## Formation energy and volume per atom of crystals of three elements from calculation

The formation energy and volume per atom shown in the table for 9 crystals of three elements are not measured but computed, using SevenNet-0+D3(BJ) as implemented in SevenNet. The column for mean atomic mass stands apart from the rest, because it is determined by the formula rather than obtained from the calculations.

| crystal | structure | mean atomic mass (u) | formation energy (eV/atom) | volume per atom (Å³) |
|---|---|---|---|---|
| K2BrCl | Cm | 48.39 | -2.083 | 32.840 |
| GeSnO4 | P6_3mc | 42.56 | -1.391 | 25.027 |
| Ga4Se3S | P3m1 | 68.48 | -0.608 | 23.999 |
| Cs2HgF4 | I4/mmm | 77.49 | -2.232 | 22.895 |
| VCu3S4 | P-43m | 46.23 | -0.602 | 18.662 |
| ZrNCl | R-3m | 46.89 | -1.923 | 17.469 |
| YAlO3 | R3m | 32.78 | -2.733 | 12.647 |
| InB6N7 | Fmm2 | 19.84 | -0.932 | 10.193 |
| MgZn2O3 | P2_1/m | 33.84 | -1.888 | 9.749 |

On the whole, the mean atomic mass and the volume per atom rise together: where the mean atomic mass is higher, the volume per atom is mostly larger too, with some exceptions. Compare Cs2HgF4 with K2BrCl: Cs2HgF4 has the higher mean atomic mass, 77.49 u against 48.39 u, while its volume per atom of 22.895 Å³ is smaller than the 32.840 Å³ of K2BrCl. K2BrCl stands out with a volume per atom of 32.840 Å³, the largest in the table, while the volume per atom of MgZn2O3, at 9.749 Å³, is the smallest.